Results for crystals that contain tungsten: bulk modulus, elastic constant C33, elastic constant C13 and Young's modulus

This report covers 14 crystals that contain tungsten. For each of them I calculated the bulk modulus, elastic constant C33, elastic constant C13 and Young's modulus with PET-MAD-S 1.6 in UPET 0.3.1, and the table gives the values.

| crystal | structure | bulk modulus (GPa) | C33 (GPa) | C13 (GPa) | Young's modulus (GPa) |
|---|---|---|---|---|---|
| WMo2N3 | P-3m1 | 308.2 | 580 | 211 | 444.7 |
| V3WC4 | P-3m1 | 256.9 | 696 | 136 | 515.8 |
| WMoC | P3m1 | 289.0 | 475 | 205 | 327.5 |
| W2MoSi3Ge3 | I4mm | 183.1 | 423 | 81 | 367.2 |
| Li2WPbO6 | P4/m | 134.7 | 400 | 57 | 152.6 |
| Ti3W2Si3 | P6_3/mcm | 182.8 | 403 | 63 | 260.9 |
| WO2 | rutile | 275.7 | 494 | 127 | 384.1 |
| TiWMoC2 | R3m | 243.0 | 405 | 189 | 274.9 |
| Ti3Ru2W | P4/mmm | 170.2 | 338 | 86 | 205.1 |
| TiWC | P3m1 | 241.6 | 430 | 151 | 269.6 |
| Al5W | P6_322 | 127.1 | 273 | 66 | 210.4 |
| TaNb3WC5 | R3m | 267.0 | 387 | 206 | 343.3 |
| Li2WSiO6 | P4/m | 181.4 | 474 | 80 | 320.9 |
| NbWC | P4/nmm | 275.8 | 513 | 184 | 342.9 |

Broadly, a crystal with a higher elastic constant C33 also has a higher Young's modulus in these results. The trend does not hold for TiWC and TaNb3WC5. Although the elastic constant C33 of TiWC is higher (430 GPa compared with 387 GPa), its Young's modulus of 269.6 GPa is lower than the 343.3 GPa of TaNb3WC5. For the 4 entries that contain titanium, I get a mean Young's modulus of 252.6 GPa. The other crystals give a mean of 340.9 GPa. Of the crystals in the table, V3WC4 has the highest Young's modulus (515.8 GPa) and Li2WPbO6 the lowest Young's modulus (152.6 GPa).